### Table of mean nearest-neighbour distance and band gap for films that contain arsenic

The table lists the mean nearest-neighbour distance and band gap of 12 films that contain arsenic, calculated with PBE in GPAW.

```
crystal            crystal structure    film  mean nearest-neighbour distance (Å)  band gap (eV)
GaIn2Sb2As(11-20)               P3m1   4.5 Å                                2.640            1.2
Nb2As3P(100)                    C2/m   4.6 Å                                2.603            0.0
NbSiAs(100)                   P4/nmm   5.3 Å                                2.591            0.0
Cu2As(001)                    P4/nmm  11.9 Å                                2.548            0.0
NbAs(100)                     I4_1md   3.5 Å                                2.528            0.0
Nb3AsP2(010)                    Imm2  15.2 Å                                2.515            0.0
AlGa3InAs5(010)                   Cm   6.2 Å                                2.500            0.5
Al4GaAs5(100)                   Imm2   6.1 Å                                2.470            0.3
CrAs(010)                       Pnma   3.6 Å                                2.449            0.0
AlGa2AsP2(11-20)                P3m1   5.9 Å                                2.393            0.5
GaCuAsBr(11-20)                  R3m   8.1 Å                                2.372            1.3
CoCuAs4(110)                     P-1   8.7 Å                                2.341            0.0
```

No clear tendency links the band gap of these crystals to their mean nearest-neighbour distance. The largest mean nearest-neighbour distance in the table belongs to GaIn2Sb2As(11-20) (2.640 Å), the smallest to CoCuAs4(110) (2.341 Å).